**A table of effective hole mass and effective electron mass for single layers**

This table shows the effective hole mass and effective electron mass of 7 single layers. None of the values is measured: all were calculated in GPAW with PBEsol. Before these calculations, the structures had been relaxed with another method, r2SCAN+D3(BJ).

```
crystal    hole mass (mₑ)  electron mass (mₑ)
BiSbTeSe2             0.5                0.10
BiTeCl                1.3                0.14
GaInS2                3.3                0.21
Hf3SeS5               0.2                0.41
HfS2                  0.2                0.41
MoSe2                 0.6                0.51
MoTeSe                0.8                0.58
```

Among the crystals, 4 contain selenium. Their mean effective hole mass is 0.5 mₑ, against 1.6 mₑ for the other crystals. For these crystals the effective hole mass does not follow the effective electron mass in any clear way.